### Results for films with (11-20) faces: electron affinity, ionisation energy and band gap

This table collects calculated electron affinity, ionisation energy and band gap for 13 films with (11-20) faces, obtained with PBE in CP2K. These calculations start from structures relaxed with another method, r2SCAN.

```
crystal	crystal structure	film	electron affinity (eV)	ionisation energy (eV)	band gap (eV)
HgSe(11-20)	wurtzite	6.6 Å	4.4	5.569	1.2
Ga4SbAsP2(11-20)	R3m	10.2 Å	4.1	4.765	0.7
Al3AsPN(11-20)	P3m1	3.7 Å	4.0	5.663	1.7
AlGaIn3Sb5(11-20)	R3m	4.5 Å	3.7	4.846	1.2
In2AsP(11-20)	R3m	4.2 Å	3.6	5.341	1.7
SrAgAs(11-20)	P6_3/mmc	8.9 Å	3.4	3.659	0.2
SiGe(11-20)	P-6m2	11.7 Å, H-capped	3.4	4.521	1.1
Al2O3(11-20)	R3m	7.5 Å	3.3	6.563	3.3
BaAgBi(11-20)	P6_3/mmc	9.8 Å	3.1	3.475	0.4
MgSiN2(11-20)	R-3m	7.1 Å	2.9	4.280	1.4
LiNbO2(11-20)	P6_3/mmc	7.2 Å	2.6	3.036	0.4
BaNa2S2(11-20)	P-3m1	13.6 Å	1.9	4.361	2.4
Rb2PdC2(11-20)	P-3m1	10.7 Å	1.3	2.298	1.0
```

- Of all entries, Al2O3(11-20) has the largest band gap, 3.3 eV, and SrAgAs(11-20) the smallest, 0.2 eV.
- Where the band gap is larger, the ionisation energy is usually higher too.
- Against this tendency, BaNa2S2(11-20) combines a larger band gap than HgSe(11-20) (2.4 eV against 1.2 eV) with an ionisation energy that is lower (4.361 eV against 5.569 eV).
- Likewise, MgSiN2(11-20) has a larger band gap than Ga4SbAsP2(11-20), with 1.4 eV against 0.7 eV, and yet the ionisation energy of MgSiN2(11-20), at 4.280 eV, is lower than the value of 4.765 eV for Ga4SbAsP2(11-20).
- A mean band gap of 2.1 eV holds for the 3 crystals that contain aluminium, and a mean of 1.1 eV for all others.